Substitution energy, distance to the site's neighbours and density of states near the Fermi level of point defects in crystals that contain boron

This section looks at 9 point defects in crystals that contain boron. For each of them, the substitution energy, distance to the site's neighbours and density of states near the Fermi level were calculated with PBE, using Quantum ESPRESSO.

```json
[
  {"crystal": "ZrB2", "crystal structure": "P6/mmm", "defect": "Hf-doped, cell of 24 atoms", "substitution energy (eV)": 0.04, "mean distance to neighbours (Å)": 2.5350, "DOS within 0.4 eV of the Fermi level (states/eV per atom)": 0.095},
  {"crystal": "LaB4C2", "crystal structure": "Amm2", "defect": "Hf-doped, cell of 28 atoms", "substitution energy (eV)": 2.55, "mean distance to neighbours (Å)": 2.9971, "DOS within 0.4 eV of the Fermi level (states/eV per atom)": 0.186},
  {"crystal": "Y2BBr2N", "crystal structure": "–", "defect": "P-doped, sheet, cell of 24 atoms", "substitution energy (eV)": 0.88, "mean distance to neighbours (Å)": 1.8787, "DOS within 0.4 eV of the Fermi level (states/eV per atom)": 0.220},
  {"crystal": "Nb3B2", "crystal structure": "P4/mbm", "defect": "W-doped, cell of 30 atoms", "substitution energy (eV)": 0.49, "mean distance to neighbours (Å)": 2.4458, "DOS within 0.4 eV of the Fermi level (states/eV per atom)": 0.304},
  {"crystal": "YB2", "crystal structure": "P6/mmm", "defect": "Hf-doped, cell of 24 atoms", "substitution energy (eV)": -0.98, "mean distance to neighbours (Å)": 2.6304, "DOS within 0.4 eV of the Fermi level (states/eV per atom)": 0.305},
  {"crystal": "TaB2", "crystal structure": "P6/mmm", "defect": "Nb-doped, +0.75% biaxial strain in the (0001) plane, cell of 24 atoms", "substitution energy (eV)": -0.30, "mean distance to neighbours (Å)": 2.4498, "DOS within 0.4 eV of the Fermi level (states/eV per atom)": 0.321},
  {"crystal": "VB2", "crystal structure": "P6/mmm", "defect": "Ti-doped, cell of 24 atoms", "substitution energy (eV)": -0.89, "mean distance to neighbours (Å)": 2.3171, "DOS within 0.4 eV of the Fermi level (states/eV per atom)": 0.397},
  {"crystal": "Mo4BP2C", "crystal structure": "P-3m1", "defect": "S-doped, cell of 32 atoms", "substitution energy (eV)": 0.21, "mean distance to neighbours (Å)": 2.6361, "DOS within 0.4 eV of the Fermi level (states/eV per atom)": 0.650},
  {"crystal": "LaRu3B2", "crystal structure": "P6/mmm", "defect": "Cl-doped, cell of 36 atoms", "substitution energy (eV)": 2.20, "mean distance to neighbours (Å)": 2.3536, "DOS within 0.4 eV of the Fermi level (states/eV per atom)": 0.682}
]
```

Of the crystals in the table, Hf-doped LaB4C2 has the largest distance to the site's neighbours, at 2.9971 Å, and P-doped Y2BBr2N has the smallest distance to the site's neighbours, at 1.8787 Å. No clear tendency links the density of states near the Fermi level to the distance to the site's neighbours in these results. The defects are neutral, and their energies are given for atoms exchanged with the pure elements.